Calculated values of minimum direct gaps are tabulated for 13 crystals with the zinc-blende structure. The method is G0W0@LDA and the program ABINIT. Structural relaxation had been carried out beforehand with r2SCAN. The mean atomic mass is fixed by the formula and is not an output of the calculations.

| crystal | minimum direct gap (eV) | mean atomic mass (u) |
|---|---|---|
| TiC | 0.8 | 29.94 |
| InP | 1.2 | 72.90 |
| ZnTe | 1.9 | 96.49 |
| AlSb | 2.0 | 74.37 |
| ZnSe | 2.0 | 72.18 |
| SiGe | 2.2 | 50.36 |
| ZnO | 2.2 | 40.69 |
| GaP | 2.6 | 50.35 |
| ZnS | 3.3 | 48.72 |
| AlP | 4.0 | 28.98 |
| GeC | 4.3 | 42.32 |
| SiC | 5.7 | 20.05 |
| MgO | 6.2 | 20.15 |

Crystals with a larger minimum direct gap mostly have a lower mean atomic mass. The tendency does not hold for SiGe and TiC. Although SiGe has the larger minimum direct gap of the two (2.2 eV, 0.8 eV), its mean atomic mass of 50.36 u is higher than the 29.94 u of TiC. The minimum direct gap ranges from 0.8 eV for TiC to 6.2 eV for MgO. The minimum direct gap decreases steadily down the group in AlP 4.0 eV, GaP 2.6 eV, InP 1.2 eV.